# Values of formation energy, density and mean nearest-neighbour distance for crystals of space group P-6 that contain nitrogen

Calculated formation energy, density and mean nearest-neighbour distance are given here for 14 crystals of space group P-6 that contain nitrogen. The method is LDA, and the program is VASP 6.6.1. No calculation enters the mean atomic mass. It is fixed by the composition.

| crystal | formation energy (eV/atom) | density (g/cm³) | mean atomic mass (u) | mean nearest-neighbour distance (Å) |
|---|---|---|---|---|
| TaNb4VN6 | -1.5166 | 8.888 | 57.3 | 2.0531 |
| Ta2RuN3 | -0.7326 | 12.814 | 84.2 | 2.0379 |
| V3Al3N8 | -1.1473 | 3.372 | 24.7 | 1.7670 |
| Zr3Si3N8 | -1.3957 | 4.202 | 33.6 | 1.8240 |
| Nb5VN6 | -1.5169 | 7.755 | 50.0 | 2.0513 |
| Ta2WN3 | -1.1405 | 14.900 | 98.0 | 2.0577 |
| Ta2NbN3 | -1.5683 | 12.400 | 82.8 | 2.0653 |
| Si3Ge3N8 | -0.9185 | 4.394 | 29.6 | 1.7567 |
| TaNbN2 | -1.5749 | 11.318 | 75.5 | 2.0706 |
| Ta2VN3 | -1.4605 | 12.174 | 75.8 | 2.0366 |
| HfTa2N3 | -1.7363 | 14.085 | 97.1 | 2.0777 |
| Nb3Al3N8 | -1.2240 | 4.107 | 33.7 | 1.8594 |
| TaWN2 | -1.0404 | 14.956 | 98.2 | 2.0465 |
| Al3P3N8 | -1.0622 | 3.203 | 20.4 | 1.6541 |

A higher formation energy mostly goes with a smaller mean nearest-neighbour distance. This is a tendency, not a strict rule. The tendency fails for Ta2RuN3 and V3Al3N8. The formation energy is -0.7326 eV/atom for Ta2RuN3 and -1.1473 eV/atom for V3Al3N8. The mean nearest-neighbour distance is 2.0379 Å for Ta2RuN3 and 1.7670 Å for V3Al3N8, so that of Ta2RuN3 is larger. At -0.7326 eV/atom, Ta2RuN3 has the highest formation energy in the table. At the other end stands HfTa2N3, with -1.7363 eV/atom.